## How crystals of space group P6_3/mmc compare in formation energy, maximum zone-centre phonon frequency without LO shift and mean nearest-neighbour distance

What follows are the calculated formation energy, maximum zone-centre phonon frequency without LO shift and mean nearest-neighbour distance of 11 crystals of space group P6_3/mmc. The method was PET-MAD-S 1.6, and the program was UPET 0.3.1. The mean atomic mass is not a computed result. It follows directly from each formula.

```
crystal  formation energy (eV/atom)  max. phonon at Γ, no LO shift (cm⁻¹)  mean nearest-neighbour distance (Å)  mean atomic mass (u)
V4SiC3                       -0.614                                   705                                2.099                  33.5
Ta4SiC3                      -0.686                                   636                                2.263                  98.5
LiBeBi                       -0.038                                   491                                2.676                  75.0
AlInS3                       -0.941                                   455                                2.431                  47.6
BaZrS3                       -2.114                                   374                                2.740                  64.9
CdPd2                        -0.230                                   308                                2.761                 108.4
LiAuS                        -0.575                                   246                                2.618                  78.7
LiAuSe                       -0.549                                   235                                2.727                  94.3
CaInAs                       -0.483                                   201                                3.048                  76.6
LiAuTe                       -0.497                                   201                                2.881                 110.5
Hf3Sb                        -0.289                                   164                                3.059                 164.3
```

The mean nearest-neighbour distance and the maximum zone-centre phonon frequency without LO shift mostly pull in opposite directions. A larger mean nearest-neighbour distance usually comes with a lower maximum zone-centre phonon frequency without LO shift. Compare BaZrS3 with LiAuS. The mean nearest-neighbour distance is 2.740 Å for BaZrS3 and 2.618 Å for LiAuS. The maximum zone-centre phonon frequency without LO shift is 374 cm⁻¹ for BaZrS3 and 246 cm⁻¹ for LiAuS. So BaZrS3 has the larger mean nearest-neighbour distance but the higher maximum zone-centre phonon frequency without LO shift.